The following 12 crystals that contain cobalt are shown with maximum atomic spin moments. The calculations used r2SCAN and were run in VASP. All calculations start from structures relaxed with PBEsol. The mean atomic mass was not calculated with the other values. It is taken from the formula.

```json
[
  {"crystal": "ZnCoO3", "structure": "R-3", "mean atomic mass (u)": 34, "max. spin moment of an atom (μB)": 0.6},
  {"crystal": "CoNiO2", "structure": "P4/mmm", "mean atomic mass (u)": 37, "max. spin moment of an atom (μB)": 2.5},
  {"crystal": "Mn2Fe2Co", "structure": "C2/m", "mean atomic mass (u)": 56, "max. spin moment of an atom (μB)": 2.5},
  {"crystal": "Co5Ni4", "structure": "I4/mmm", "mean atomic mass (u)": 59, "max. spin moment of an atom (μB)": 1.9},
  {"crystal": "CoPtRu6Si8", "structure": "Pm", "mean atomic mass (u)": 68, "max. spin moment of an atom (μB)": 0.7},
  {"crystal": "Mn2CoNi4Pt", "structure": "Pmm2", "mean atomic mass (u)": 75, "max. spin moment of an atom (μB)": 3.6},
  {"crystal": "Fe3Co3Pb2C2", "structure": "P-4m2", "mean atomic mass (u)": 78, "max. spin moment of an atom (μB)": 2.2},
  {"crystal": "TiMnCo4Pb2", "structure": "P4/nmm", "mean atomic mass (u)": 94, "max. spin moment of an atom (μB)": 3.6},
  {"crystal": "FeCoSb4", "structure": "P2/m", "mean atomic mass (u)": 100, "max. spin moment of an atom (μB)": 0.8},
  {"crystal": "Co2PdPt", "structure": "P2_1/m", "mean atomic mass (u)": 105, "max. spin moment of an atom (μB)": 2.1},
  {"crystal": "Co4Ir2WMo", "structure": "Amm2", "mean atomic mass (u)": 112, "max. spin moment of an atom (μB)": 1.2},
  {"crystal": "CoIrRu", "structure": "P3m1", "mean atomic mass (u)": 117, "max. spin moment of an atom (μB)": 1.9}
]
```

The mean maximum atomic spin moment is 3.2 μB for the 3 crystals that contain manganese and 1.5 μB for the rest. No clear link between mean atomic mass and maximum atomic spin moment appears in these data.